### How crystals that contain lithium compare in minimum direct gap, formation energy and maximum zone-centre phonon frequency without LO shift

Each of the 10 crystals that contain lithium in this table comes with its minimum direct gap, formation energy and maximum zone-centre phonon frequency without LO shift, as calculated with PBEsol in VASP.

<table>
<tr><th>crystal</th><th>minimum direct gap (eV)</th><th>formation energy (eV/atom)</th><th>max. phonon at Γ, no LO shift (cm⁻¹)</th></tr>
<tr><td>NaLiTa2O6 (Amm2)</td><td>2.80</td><td>-2.70</td><td>906.45</td></tr>
<tr><td>Li2GaBiO4 (P-3m1)</td><td>2.19</td><td>-1.48</td><td>899.70</td></tr>
<tr><td>NaLiTiMoO6 (R3)</td><td>2.41</td><td>-2.42</td><td>892.19</td></tr>
<tr><td>LiAlO2 (P4_12_12)</td><td>4.63</td><td>-2.79</td><td>829.65</td></tr>
<tr><td>Li6Br3N (Fm-3m)</td><td>2.32</td><td>-1.14</td><td>643.93</td></tr>
<tr><td>NaLiS2 (P3m1)</td><td>1.16</td><td>-0.88</td><td>456.90</td></tr>
<tr><td>Na2Li2SeO (R3m)</td><td>1.62</td><td>-1.16</td><td>442.19</td></tr>
<tr><td>LiMgP (Pnma)</td><td>1.41</td><td>-0.75</td><td>428.95</td></tr>
<tr><td>Li2IBr (R3m)</td><td>3.94</td><td>-1.50</td><td>353.53</td></tr>
<tr><td>NaLiBr2 (P4/mmm)</td><td>4.37</td><td>-1.64</td><td>190.12</td></tr>
</table>

- Look down the table and a trend appears: crystals whose formation energy is higher usually have a minimum direct gap that is smaller.
- The trend does not hold for Li2IBr and NaLiTiMoO6. With -1.50 eV/atom against -2.42 eV/atom, Li2IBr is the one whose formation energy is higher, but its minimum direct gap is larger (3.94 eV against 2.41 eV).
- The same thing happens with NaLiBr2 and NaLiTa2O6. With -1.64 eV/atom, NaLiBr2 has the higher formation energy of the two (NaLiTa2O6 has -2.70 eV/atom), and still its minimum direct gap is larger, at 4.37 eV against 2.80 eV for NaLiTa2O6.
- The formation energy barely differs between Li2GaBiO4 (-1.48 eV/atom) and Li2IBr (-1.50 eV/atom), but the minimum direct gap clearly does, at 2.19 eV and 3.94 eV.
- LiAlO2 has the largest minimum direct gap in the table, at 4.63 eV, and NaLiS2 the smallest, at 1.16 eV.